**Crystals that contain oxygen: band gaps**

Below you will find 10 crystals that contain oxygen, together with their band gaps. These numbers were calculated using the unnamed plane-wave code and PBE. The mean atomic mass is included for comparison. It follows from the formula rather than from the calculations.

| crystal | band gap (eV) | mean atomic mass (u) |
|---|---|---|
| Li2O (P6/mmm) | 3.3 | 10.0 |
| ScNbP2SO12 (Cc) | 2.5 | 24.9 |
| Ga2GeO5 (Cmcm) | 2.4 | 36.5 |
| BaO2 (I4/mmm) | 2.3 | 56.4 |
| Zn15BeO16 (P3m1) | 0.9 | 38.9 |
| Cd5O2 (P-3m1) | 0.0 | 84.9 |
| Ge2TeO3 (P6/mmm) | 0.0 | 53.5 |
| GeSn3O (Pm-3m) | 0.0 | 89.0 |
| Fe2PbO (P4/nmm) | 0.0 | 83.7 |
| Ga3O2 (Pm-3m) | 0.0 | 48.2 |

In most cases, a crystal whose band gap is larger has a lower mean atomic mass. Not every pair follows this. The mean atomic mass of BaO2 (56.4 u) is higher than that of Ga3O2 (48.2 u), even though BaO2 has a larger band gap, 2.3 eV against 0.0 eV.